**Calculated minimum direct gap and bulk modulus of crystals that contain oxygen**

Calculations with PBEsol in the unnamed code were made for 7 crystals that contain oxygen, and the minimum direct gap and bulk modulus obtained from them are listed below. The mean atomic mass was not a result of the calculations. It followed directly from the formula.

| crystal | structure | minimum direct gap (eV) | mean atomic mass (u) | bulk modulus (GPa) |
|---|---|---|---|---|
| SrZrO3 | P4mm | 3.64 | 45.37 | 144 |
| WO3 | Cmcm | 1.43 | 57.96 | 162 |
| LiNbO3 | R-3c | 2.65 | 29.57 | 152 |
| MgAl2O4 | spinel | 5.22 | 20.32 | 190 |
| TaO2F | P4_2/mmc | 2.51 | 57.99 | 193 |
| PbTiO3 | cubic perovskite | 1.57 | 60.61 | 190 |
| TeO2 | P4_12_12 | 2.96 | 53.20 | 43 |

The minimum direct gap and the mean atomic mass largely ran against each other: a larger minimum direct gap usually came with a lower mean atomic mass. This did not hold for SrZrO3 and LiNbO3. The minimum direct gap of SrZrO3 was larger (3.64 eV against 2.65 eV), while its mean atomic mass was higher (45.37 u against 29.57 u). The values of the minimum direct gap spanned the range between WO3, with 1.43 eV, and MgAl2O4, with 5.22 eV.